Computed maximum atomic spin moment and distance to the site's neighbours of vanadium-doped crystals

The maximum atomic spin moment and distance to the site's neighbours of 7 vanadium-doped crystals, calculated at the r2SCAN level with the unnamed code, are listed in the table.

| crystal | crystal structure | defect | max. spin moment of an atom (μB) | mean distance to neighbours (Å) |
|---|---|---|---|---|
| ZnS | wurtzite | V-doped, cell of 48 atoms | 2.4 | 2.40 |
| Si2N2O | Cmc2_1 | V-doped, cell of 40 atoms | 0.8 | 1.83 |
| BaSi2 | Pnma | V-doped, cell of 24 atoms | 2.5 | 2.61 |
| SiO2 | rutile | V-doped, cell of 48 atoms | 0.9 | 1.88 |
| IrO2 | P4_2/mnm | V-doped, cell of 24 atoms | 1.0 | 1.94 |
| Li2NbOsO6 | R-3 | V-doped, cell of 40 atoms | 1.3 | 1.89 |
| Ni3TeO6 | R3 | V-doped, cell of 40 atoms | 1.6 | 1.92 |

The largest maximum atomic spin moment is found for V-doped BaSi2 (2.5 μB), the smallest for V-doped Si2N2O (0.8 μB). In most cases, the distance to the site's neighbours is larger where the maximum atomic spin moment is larger. One counterexample is found in V-doped Li2NbOsO6, whose maximum atomic spin moment is larger than that of V-doped IrO2 (1.3 μB against 1.0 μB) while its distance to the site's neighbours is smaller (1.89 Å against 1.94 Å).